Crystals that contain phosphorus: calculated formation energy and mean nearest-neighbour distance

Using GPAW with r2SCAN, I calculated the formation energy and mean nearest-neighbour distance of 11 crystals that contain phosphorus, as listed below.

| crystal | formation energy (eV/atom) | mean nearest-neighbour distance (Å) |
|---|---|---|
| SiP2C (P1) | 0.248 | 1.908 |
| SrP6 (Pm-3m) | 0.485 | 2.327 |
| Ga4InP5 (I-4) | -0.476 | 2.391 |
| Al5Ga3As7P (Cm) | -0.575 | 2.437 |
| Al8As7P (Cm) | -0.648 | 2.439 |
| TaNbMo2P4 (Amm2) | -0.862 | 2.478 |
| ZnAgP (half-Heusler) | 0.008 | 2.583 |
| Hf3P4 (I-43d) | -1.114 | 2.665 |
| Sc4AsP3 (Pm-3m) | -1.693 | 2.680 |
| KZnP (P6_3/mmc) | -0.601 | 2.708 |
| BaPbPBr (Pmm2) | -0.971 | 2.920 |

In terms of formation energy, SrP6 was at the top with 0.485 eV/atom and Sc4AsP3 at the bottom with -1.693 eV/atom. The mean nearest-neighbour distance and the formation energy tended to move in opposite directions: where the mean nearest-neighbour distance was larger, the formation energy was mostly lower.

ZnAgP and Al5Ga3As7P did not fit this. The mean nearest-neighbour distance of ZnAgP was larger (2.583 Å against 2.437 Å), but its formation energy was higher, 0.008 eV/atom against -0.575 eV/atom. The comparison of KZnP with TaNbMo2P4 was one more case that did not follow the trend. The mean nearest-neighbour distance was larger for KZnP, at 2.708 Å compared with 2.478 Å for TaNbMo2P4, yet the formation energy of KZnP was higher, at -0.601 eV/atom compared with -0.862 eV/atom. For the 3 crystals that contain arsenic, the formation energy averaged -0.972 eV/atom, compared with -0.410 eV/atom for the remaining ones.